Table of change in volume per atom, maximum atomic spin moment and distance to the site's neighbours for point defects in crystals that contain sulfur

This table holds calculated change in volume per atom, maximum atomic spin moment and distance to the site's neighbours for 9 point defects in crystals that contain sulfur. The method is PBE, the program VASP.

```
crystal,crystal structure,defect,change in volume (%),max. spin moment of an atom (μB),mean distance to neighbours (Å)
S,P3_121,"Br-doped, cell of 27 atoms",18.4,0.138,2.543
Sn2SeS3,R-3m,"As-doped, cell of 24 atoms",0.8,0.230,2.745
Rb2PtS2,Immm,25% Au,1.8,0.264,2.540
LiScS2,P3m1,"As-doped, cell of 36 atoms",0.0,0.294,2.629
CaS,zinc blende,"P-doped, cell of 32 atoms",0.8,0.314,2.832
OsS2,Pa-3,12.5% Ta,2.9,0.482,2.454
CdNiS2,P3m1,11.1% Ga,-1.4,0.868,2.311
Co3S4,Fd-3m,16.7% Mn,2.4,2.764,2.326
In2FeS4,spinel,12.5% Co,-4.1,3.279,2.366
```

The distance to the site's neighbours ranges from 2.311 Å for CdNiS2 with 11.1% Ga to 2.832 Å for P-doped CaS. As a rule, where the maximum atomic spin moment is larger, the distance to the site's neighbours is smaller. P-doped CaS and Br-doped S run against this: P-doped CaS has the larger maximum atomic spin moment (0.314 μB against 0.138 μB), yet its distance to the site's neighbours is larger (2.832 Å against 2.543 Å).